**Data for sheets that contain rhenium: mean nearest-neighbour distance, work function and density of states near the Fermi level**

Values of mean nearest-neighbour distance, work function and density of states near the Fermi level are given for 7 sheets that contain rhenium. They were obtained from r2SCAN calculations run in GPAW.

```
crystal,mean nearest-neighbour distance (Å),work function (eV),DOS within 0.2 eV of the Fermi level (states/eV per atom)
ZrReS4,2.4232,6.026,0.222
TiReS4,2.3831,5.960,0.246
ReSnS4,2.4272,5.659,0.140
TiReSe4,2.5132,5.440,0.315
ReWTe4,2.6876,4.537,0.313
ReMoTe4,2.6840,4.452,0.305
ReTe2,2.6858,4.030,0.581
```

The table shows a broad inverse relation between density of states near the Fermi level and work function: a higher density of states near the Fermi level usually accompanies a smaller work function. An exception is TiReSe4: its density of states near the Fermi level is higher than that of ReMoTe4 (0.315 states/eV per atom against 0.305 states/eV per atom), yet its work function is larger (5.440 eV against 4.452 eV). No crystal in the table exceeds ReTe2 in density of states near the Fermi level (0.581 states/eV per atom), and none falls below ReSnS4 (0.140 states/eV per atom). Within the table, the 3 crystals that contain sulfur show a mean density of states near the Fermi level of 0.203 states/eV per atom, compared with 0.379 states/eV per atom for those that do not.